For 17 films with (001) faces that contain silicon, the table gives the surface energy and mean nearest-neighbour distance as calculated with PET-OMat-S in UPET.

| crystal | crystal structure | film | surface energy (J/m²) | mean nearest-neighbour distance (Å) |
|---|---|---|---|---|
| CaSi(001) | Cmcm | 9.7 Å | 0.8 | 2.75 |
| TiTa2Si3Ge3(001) | C2 | 20.0 Å | 1.7 | 2.61 |
| Ta3Si4Ge2(001) | C2 | 20.0 Å | 1.6 | 2.59 |
| WSiGe(001) | Cmcm | 7.0 Å | 1.7 | 2.58 |
| HfPdSi(001) | Pnma | 15.2 Å | 2.1 | 2.57 |
| Nb2VSi6(001) | C222 | 19.5 Å | 1.9 | 2.53 |
| TiSi2(001) | Fddd | 12.8 Å | 1.7 | 2.52 |
| Ti2Si3Ge(001) | P2/c | 4.3 Å | 1.5 | 2.50 |
| TiSi(001) | Pnma | 10.0 Å | 2.3 | 2.47 |
| Si(001) | I4_1/amd | 7.9 Å | 0.8 | 2.40 |
| CeFeNiSi(001) | Cmcm | 6.0 Å | 1.7 | 2.40 |
| TiCoSi(001) | Pnma | 10.3 Å | 2.5 | 2.37 |
| CoRuSi2(001) | P2_1 | 13.7 Å | 1.9 | 2.34 |
| Co2PtSi6(001) | Immm | 11.4 Å | 1.6 | 2.31 |
| Ni2SiGe(001) | P2_1/m | 11.5 Å | 1.2 | 2.31 |
| NiSi(001) | Pnma | 11.1 Å | 1.8 | 2.28 |
| SiC(001) | rock salt | 16.2 Å | 1.2 | 2.02 |

The mean nearest-neighbour distance ranges from 2.02 Å for SiC(001) to 2.75 Å for CaSi(001). The mean nearest-neighbour distance does not follow the surface energy in any recognisable way within this table.